Calculated formation energy, minimum direct gap and volume per atom of crystals of three elements

The table below gives the formation energy, minimum direct gap and volume per atom of 8 crystals of three elements, calculated with r2SCAN in the unnamed code.

```
crystal,structure,formation energy (eV/atom),minimum direct gap (eV),volume per atom (Å³)
SiGeO4,I4_1md,-2.323,4.017,8.542
Cd2SnO4,Pbam,-1.549,1.150,12.684
MgNb2S4,Pnnm,-1.469,1.129,18.099
Ga3As2P,P3m1,-0.472,1.302,21.886
Ga3InN4,P3m1,-0.451,1.087,12.392
Ga5SbAs4,Imm2,-0.396,0.517,23.889
GaIn4N5,R-3m,0.064,0.732,11.966
Au4N3Cl3,C2,0.758,0.587,18.614
```

The minimum direct gap and the formation energy tend to move in opposite directions: crystals with a larger minimum direct gap mostly show a lower formation energy. This does not hold for Ga3As2P and Cd2SnO4. The minimum direct gap of Ga3As2P is larger, at 1.302 eV against 1.150 eV, but its formation energy is higher, at −0.472 eV/atom against −1.549 eV/atom. The largest minimum direct gap belongs to SiGeO4 (4.017 eV), and the smallest minimum direct gap to Ga5SbAs4 (0.517 eV).